# Results for crystals of three elements: maximum atomic spin moment and band gap

We calculated the maximum atomic spin moment and band gap of 12 crystals of three elements with HSEsol, using VASP 6.6.1, and collect the values below. Before these calculations, all structures were relaxed with a different method, PBE.

```
crystal         structure  max. spin moment of an atom (μB)  band gap (eV)
KNiF3    cubic perovskite                               1.8            6.0
PrH3O3             P6_3/m                               1.9            4.3
TiBrCl             P4/nmm                               1.7            3.2
Mn2CdO4              Fddd                               3.8            2.8
FeSnF4               Cmmm                               3.7            2.6
TiVO4              Pmn2_1                               1.0            2.4
Nd2TeS2             P-3m1                               2.9            2.0
Cr2CdS4            spinel                               3.1            1.8
NaCrSe2              R-3m                               3.3            1.3
HfVO4               P-4m2                               1.0            1.1
Fe3RhN              Pm-3m                               3.1            0.0
Fe2PI               P-6m2                               3.4            0.0
```

The 3 crystals that contain iron have a mean maximum atomic spin moment of 3.4 μB, the others one of 2.3 μB. In these data, the band gap does not follow the maximum atomic spin moment in any clear way.